Mean nearest-neighbour distance and surface energy of films that contain nickel

Using LAMMPS with EAM, the mean nearest-neighbour distance and surface energy were calculated for 7 films that contain nickel, and the results are collected in the table below.

| crystal | crystal structure | film | mean nearest-neighbour distance (Å) | surface energy (J/m²) |
|---|---|---|---|---|
| Al7Ni(11-20) | P-6m2 | 4.2 Å | 2.686 | 1.19 |
| Al2Ni(010) | P2_1/m | 5.6 Å | 2.466 | 1.43 |
| NiPd3(001) | C2/c | 4.4 Å | 2.586 | 1.53 |
| Fe3Co2Ni(110) | P4/mmm | 4.0 Å | 2.426 | 1.69 |
| Fe5Co2Ni3(110) | P2/m | 6.4 Å | 2.439 | 1.87 |
| Zr2Ni(101) | I4/mcm | 4.0 Å | 2.723 | 1.96 |
| NiPt(110) | P4/mmm | 3.8 Å | 2.555 | 2.57 |

Knowing the surface energy of a crystal here does not say much about its mean nearest-neighbour distance. NiPt(110) has the highest surface energy in the table (2.57 J/m²), while the lowest surface energy belongs to Al7Ni(11-20) (1.19 J/m²).